# Crystals that contain copper: minimum direct gap, effective electron mass and effective hole mass

For 8 crystals that contain copper, the table gives the minimum direct gap, effective electron mass and effective hole mass as calculated with LDA using GPAW. The crystal structures were relaxed with PBEsol beforehand. The mean atomic mass is not a calculated result but follows from the formula. Calculations of this kind do not show whether all of these crystals can be made, and some exist only on paper.

| crystal | structure | minimum direct gap (eV) | electron mass (mₑ) | mean atomic mass (u) | hole mass (mₑ) |
|---|---|---|---|---|---|
| NbCu3Se4 | P-43m | 1.76 | 1.0 | 74.93 | 0.6 |
| NbCu3Se3S | R3m | 1.82 | 1.0 | 69.06 | 0.6 |
| CuSbS2 | Pnma | 0.85 | 0.6 | 62.36 | 3.0 |
| CuBS2 | I-42d | 1.63 | 0.4 | 34.62 | 0.6 |
| RbTiCuN2 | P-4m2 | 1.22 | 0.4 | 44.98 | 1.4 |
| CuAg3S2 | Ibam | 1.38 | 0.2 | 75.21 | 1.0 |
| AlCd2CuTe4 | I-42m | 0.69 | 0.1 | 103.22 | 0.2 |
| AlInCu2Te4 | I-4 | 0.43 | 0.1 | 97.41 | 0.1 |

NbCu3Se3S has the largest minimum direct gap in the table (1.82 eV). The smallest belongs to AlInCu2Te4 (0.43 eV). The effective electron mass and the minimum direct gap mostly rise together across the table. CuSbS2 has a larger effective electron mass than CuAg3S2 (0.6 mₑ against 0.2 mₑ). Its minimum direct gap, at 0.85 eV, is nevertheless smaller than the 1.38 eV of CuAg3S2.